Silicon-doped crystals: change in volume per atom and maximum atomic spin moment

Tabulated are calculated change in volume per atom and maximum atomic spin moment (PBEsol, VASP 6.6.1) for 18 silicon-doped crystals.

```
crystal	crystal structure	defect	change in volume (%)	max. spin moment of an atom (μB)
ZnH8Br2N4	C2/m	Si-doped, cell of 30 atoms	12.2	0.20
Li3BN2	P4_2/mnm	Si-doped, cell of 24 atoms	5.4	0.14
SrO	rock salt	Si-doped, cell of 32 atoms	5.2	0.47
ScAl5N6	Cm	Si-doped, cell of 36 atoms	4.6	0.20
BN	Cmc2_1	Si-doped, +1.6% biaxial strain in the (11-20) plane, cell of 32 atoms	1.8	0.18
K4ZnP2	R-3m	Si-doped, cell of 28 atoms	1.6	0.17
Al2O3	R-3c	Si-doped, cell of 40 atoms	1.3	0.35
ScBO3	R-3c	Si-doped, cell of 40 atoms	1.0	0.23
Sr3P4	Fdd2	Si-doped, cell of 28 atoms	1.0	0.10
Na3AsSe3	R3c	Si-doped, cell of 28 atoms	0.6	0.19
MnNiO3	R-3	Si-doped, cell of 40 atoms	0.2	2.96
Li3SbS3	R-3	Si-doped, cell of 28 atoms	-0.5	0.25
AlFe3	Fm-3m	Si-doped, cell of 32 atoms	-0.8	2.38
SrAs2O6	P-31m	Si-doped, cell of 27 atoms	-1.2	0.11
CdAs2O6	P-31m	Si-doped, cell of 27 atoms	-1.5	0.09
FeSb	Cmcm	Si-doped, cell of 32 atoms	-1.5	1.51
La2AlFeO6	R-3	Si-doped, cell of 40 atoms	-2.0	3.83
BaSb2O6	P-31m	Si-doped, cell of 27 atoms	-3.6	0.13
```

Across the table, the change in volume per atom gives little indication of the maximum atomic spin moment. The mean maximum atomic spin moment is 2.57 μB for the 3 crystals that contain iron and 0.38 μB for all others. Among these crystals, Si-doped La2AlFeO6 shows the largest maximum atomic spin moment and Si-doped CdAs2O6 the smallest, with 3.83 μB and 0.09 μB.